Crystals of space group P3m1 that contain nitrogen: band gaps

GPAW was used with PBEsol+SOC to calculate the band gaps of the 9 crystals of space group P3m1 that contain nitrogen tabulated below. Before these calculations, all geometries had been optimised using PBEsol. Mean atomic masses are included for reference and are derived from the formulae, not from the calculations.

```
crystal,mean atomic mass (u),band gap (eV)
AlBN2,16.45,4.03
GaBN2,27.14,3.38
AlBPN,20.69,1.11
InBN2,38.41,0.80
GaBPN,31.38,0.46
B3AsPN,25.39,0.00
InBPN,42.65,0.00
In3AsPN,77.39,0.00
Ga3AsPN,54.85,0.00
```

Crystals with a higher mean atomic mass generally have a smaller band gap, although the pattern is not without exceptions. InBN2 and B3AsPN go against this tendency. The mean atomic mass of InBN2 is higher (38.41 u compared with 25.39 u), but its band gap, at 0.80 eV, is larger than the 0.00 eV of B3AsPN.

Along AlBN2 4.03 eV, GaBN2 3.38 eV, InBN2 0.80 eV, where one element is swapped for its heavier group neighbour at each step, the band gap falls steadily. Of the crystals in the table, 6 contain phosphorus. Their mean band gap is 0.26 eV, whereas the others average 2.74 eV.